# Ionisation energy, band gap and electron affinity of films that contain antimony

Below you will find 11 films that contain antimony with their ionisation energy, band gap and electron affinity, all of them computed with LDA in GPAW 26.7.0.

```
crystal           crystal structure                     film  ionisation energy (eV)  band gap (eV)  electron affinity (eV)
BaCa2Sb2(11-20)               P-3m1                    5.1 Å                    3.87            1.2                    2.63
AlInSbP(11-20)                  R3m                    4.2 Å                    5.54            1.6                    3.90
Si15Sb2N18(0001)                  –   7 Å, Sb at the surface                    5.42            1.5                    3.92
InAlSb2(11-20)                  R3m                    4.4 Å                    5.17            1.2                    3.96
AlGa2Sb3(11-20)                P3m1                    4.3 Å                    5.12            1.1                    4.03
AlInSbAs(11-20)                P3m1                    8.5 Å                    5.15            1.0                    4.16
InSb(110)                         –  11 Å, Sb at the surface                    4.71            0.5                    4.19
GaAlSb2(11-20)                  R3m                    8.6 Å                    4.91            0.6                    4.30
AlSb(110)               zinc blende                   19.5 Å                    5.03            0.6                    4.44
Al2SbAs(11-20)                  R3m                   18.7 Å                    5.05            0.5                    4.55
ZnCdSb3I(010)                    Cc                   15.0 Å                    4.97            0.4                    4.58
```

ZnCdSb3I(010) has the largest electron affinity in the table, 4.58 eV, and BaCa2Sb2(11-20) the smallest, 2.63 eV. There is a general tendency for the electron affinity to fall as the band gap rises, though not in every case. AlSb(110) and InSb(110) go against this. The band gap of AlSb(110) is larger (0.6 eV against 0.5 eV), but its electron affinity is larger than that of InSb(110) (4.44 eV against 4.19 eV).